### Computed densities of states near the Fermi level for crystals of space group I4/mcm

Runs in Quantum ESPRESSO 7.5 with LDA gave the densities of states near the Fermi level of the 6 crystals of space group I4/mcm listed in the table. Before these runs, the structures had been relaxed using r2SCAN. The mean atomic mass was added from the formula and did not come from the calculations.

| crystal | DOS within 0.2 eV of the Fermi level (states/eV per atom) | mean atomic mass (u) |
|---|---|---|
| Zr2Rh | 1.4 | 95.12 |
| Zr2Fe | 1.0 | 79.43 |
| CsN3 | 1.0 | 43.73 |
| WSb2 | 0.7 | 142.45 |
| WAs2 | 0.6 | 111.23 |
| CoGe2 | 0.4 | 68.06 |

The density of states near the Fermi level ranged from 0.4 states/eV per atom for CoGe2 up to 1.4 states/eV per atom for Zr2Rh. No clear tendency linked the density of states near the Fermi level to the mean atomic mass among these crystals.